**Crystals of space group F-43m: transverse speed of sound and shear modulus**

For 6 crystals of space group F-43m, the transverse speed of sound and shear modulus were calculated with PET-OMat-S+D3(BJ), using UPET, and are collected in the table that follows. The mean atomic mass is given for reference. It is determined by the formula rather than by the calculations.

```
crystal,transverse speed of sound (km/s),mean atomic mass (u),shear modulus (GPa)
LiAl5S8,4.0,28.45,44
BeMoO4,3.4,28.16,28
NaLaMgMoO6,2.9,37.81,44
BeWO4,2.9,42.81,29
Y4MgZnS8,2.7,50.13,25
Cd8TeSe6S,1.6,95.80,14
```

A general tendency may be observed here: the higher the transverse speed of sound, the higher, as a rule, the shear modulus. One exception is BeMoO4. Its transverse speed of sound of 3.4 km/s exceeds the 2.9 km/s of NaLaMgMoO6, while its shear modulus, at 28 GPa, is lower than that of NaLaMgMoO6, at 44 GPa.